### A comparison of volume per atom and density of states near the Fermi level across crystals that contain gallium

This table collects calculated volume per atom and density of states near the Fermi level for 8 crystals that contain gallium. The calculations were carried out in VASP 6.6.1 with PBEsol.

```
crystal     structure  volume per atom (Å³)  DOS within 0.2 eV of the Fermi level (states/eV per atom)
AlGaMo6          Pm-3                14.875                                                        0.4
Ga4SbAs2P3        R3m                22.987                                                        0.2
Ti2Ga3           P4/m                15.182                                                        0.5
AlGaW6           Pm-3                15.203                                                        0.4
Ga2SbP3          Imm2                21.331                                                        0.2
GaCdAgPt        F-43m                16.442                                                        0.3
NbGaP           P-62m                15.406                                                        0.5
Mn2GaB         Pmn2_1                10.915                                                        0.6
```

The volume per atom ranges from 10.915 Å³ for Mn2GaB up to 22.987 Å³ for Ga4SbAs2P3. Crystals whose density of states near the Fermi level is higher mostly turn out to have a smaller volume per atom. NbGaP goes against this. Its density of states near the Fermi level is higher than that of AlGaMo6 (0.5 states/eV per atom against 0.4 states/eV per atom), yet its volume per atom is larger (15.406 Å³ against 14.875 Å³).